Results for point defects in crystals that contain hydrogen: maximum gap near the Fermi level, defect formation energy and maximum shift of a host atom

The table lists maximum gap near the Fermi level, defect formation energy and maximum shift of a host atom for 6 point defects in crystals that contain hydrogen, calculated with r2SCAN+D3(BJ) in VASP.

| crystal | crystal structure | defect | max. gap near the Fermi level (eV) | defect formation energy (eV) | max. shift of a host atom (Å) |
|---|---|---|---|---|---|
| BaP2H4O4 | Ccce | Ba vacancy, cell of 43 atoms | 5.354 | 12.104 | 0.55 |
| ZnCdH4O4 | P2/m | O vacancy (1-fold site), cell of 29 atoms | 3.179 | 3.520 | 1.04 |
| As3H5O10 | P-1 | H vacancy (site 1 of 3), cell of 35 atoms | 2.988 | 3.209 | 0.31 |
| Mg2H2O3 | P-3m1 | H vacancy, cell of 27 atoms | 4.244 | 2.795 | 0.30 |
| H6C6Br3N | P2_1/m | H vacancy (site 3 of 5), cell of 31 atoms | 2.275 | 2.698 | 0.08 |
| CdH2O2 | P-3m1 | Li interstitial, cell of 31 atoms | 2.168 | -0.344 | 0.76 |

The largest maximum gap near the Fermi level in the table belongs to the Ba vacancy in BaP2H4O4 (5.354 eV), the smallest to the Li interstitial in CdH2O2 (2.168 eV). In general, where the maximum gap near the Fermi level is larger, the defect formation energy is higher too. The H vacancy in Mg2H2O3 and the O vacancy in ZnCdH4O4 deviate from this tendency. The H vacancy in Mg2H2O3 has the larger maximum gap near the Fermi level of the two (4.244 eV against 3.179 eV), yet its defect formation energy is lower than that of the O vacancy in ZnCdH4O4 (2.795 eV against 3.520 eV).